## Density and volume per atom in crystals of space group Pmn2_1

Here we compare density and volume per atom for 6 crystals of space group Pmn2_1. The values come from calculations with PET-OMAD-S, run in UPET. The formula fixes the mean atomic mass. It is not an output of the calculations.

| crystal | density (g/cm³) | volume per atom (Å³) | mean atomic mass (u) |
|---|---|---|---|
| TiWO4 | 7.64 | 10.71 | 49.28 |
| VSbTe4 | 7.03 | 26.89 | 113.85 |
| MgCdGe2O6 | 6.38 | 9.84 | 37.80 |
| ZnCdSe2 | 5.55 | 25.11 | 83.93 |
| CuAgAs2S2 | 5.15 | 20.72 | 64.23 |
| Si3Ge | 3.16 | 20.60 | 39.22 |

Volume per atom spans from 9.84 Å³ for MgCdGe2O6 to 26.89 Å³ for VSbTe4. So VSbTe4 has the largest volume per atom and MgCdGe2O6 the smallest volume per atom. Look at mean atomic mass and volume per atom side by side. A higher mean atomic mass usually comes with a larger volume per atom. Not every crystal fits. TiWO4 has a higher mean atomic mass than Si3Ge (49.28 u against 39.22 u), but a smaller volume per atom (10.71 Å³ against 20.60 Å³).